Computed formation energy, density and mean nearest-neighbour distance for a set of crystals that contain tungsten

What follows is a table of formation energy, density and mean nearest-neighbour distance for 13 crystals that contain tungsten, computed with VASP 6.6.1 at the PBE+D3(BJ) level. It should be kept in mind that calculations like these cannot tell whether all of the crystals can be made, and some of them have so far existed only on paper.

| crystal | formation energy (eV/atom) | density (g/cm³) | mean nearest-neighbour distance (Å) |
|---|---|---|---|
| TaWTe3Se (Pm) | -0.28 | 9.612 | 2.7073 |
| TaW3Te5Se3 (Pm) | -0.29 | 9.646 | 2.6442 |
| Ta2W2Te3Se5 (P3m1) | -0.46 | 9.466 | 2.6336 |
| W4As3Te2I3 (Pm) | 0.11 | 9.641 | 2.6330 |
| WMo2SnSe8 (P-6m2) | -0.43 | 7.440 | 2.5992 |
| HfReWMoSe8 (Pmm2) | -0.59 | 8.646 | 2.5450 |
| TaW3Te2S6 (P-6m2) | -0.74 | 8.481 | 2.5058 |
| Ti2W2Se5S3 (P3m1) | -0.88 | 6.794 | 2.4764 |
| W2Sn2SeS7 (Cm) | -0.39 | 6.075 | 2.4465 |
| TiNbW2S8 (P3m1) | -1.07 | 5.922 | 2.4225 |
| NbWMo2S8 (P3m1) | -1.02 | 5.702 | 2.4168 |
| RuWO4 (P-6m2) | -1.12 | 8.290 | 2.0452 |
| NbWMo2O8 (P1) | -2.01 | 7.094 | 2.0320 |

Across the table, crystals with a higher formation energy tend to have a larger mean nearest-neighbour distance as well, although the trend is not strict. One departure from this trend is W2Sn2SeS7: its formation energy of -0.39 eV/atom is higher than that of HfReWMoSe8 (-0.59 eV/atom), yet its mean nearest-neighbour distance, 2.4465 Å, is smaller than the 2.5450 Å of HfReWMoSe8.

The formation energy ranges from -2.01 eV/atom for NbWMo2O8 up to 0.11 eV/atom for W4As3Te2I3. Taken together, the 3 crystals in the table that contain niobium reach a mean formation energy of -1.37 eV/atom, while the others average -0.51 eV/atom.